### Crystals of space group R-3c that contain oxygen: calculated volume per atom and net spin moment per atom

Gathered in the table are 10 crystals of space group R-3c that contain oxygen, together with their volume per atom and net spin moment per atom as calculated with VASP using PBE+U. Unlike the other entries, the mean atomic mass is taken from the formula rather than from the calculations.

| crystal | volume per atom (Å³) | mean atomic mass (u) | net moment per atom (μB) |
|---|---|---|---|
| Mn3CoCuO6 | 11.74 | 34.84 | 1.2 |
| Ca3CrFeO6 | 12.04 | 29.46 | 0.2 |
| Ca3CrGaO6 | 12.06 | 30.72 | 0.0 |
| BaMnB2O6 | 12.17 | 30.99 | 0.3 |
| ScMnCd3O6 | 12.52 | 48.47 | 0.4 |
| Cd3FeCoO6 | 12.70 | 49.82 | 0.0 |
| Sr3InNiO6 | 14.06 | 48.40 | 0.1 |
| Sr3MnPdO6 | 14.13 | 47.29 | 0.0 |
| Ba3ScCoO6 | 15.12 | 55.62 | 0.0 |
| Ba3ZnCrO6 | 15.43 | 56.85 | 0.0 |

For the 4 crystals that contain manganese, the mean net spin moment per atom comes to 0.5 μB, and for the remaining crystals to 0.1 μB. Taken together, the entries show the volume per atom falling as the net spin moment per atom grows in most cases, so that a larger net spin moment per atom mostly goes with a smaller volume per atom. One pair that goes against it is Sr3InNiO6 and Ca3CrGaO6. Although Sr3InNiO6 has the larger net spin moment per atom, 0.1 μB compared with 0.0 μB, its volume per atom of 14.06 Å³ is larger than the 12.06 Å³ of Ca3CrGaO6.

Calculations such as these say nothing about whether all of the crystals can be made, and some remain purely hypothetical.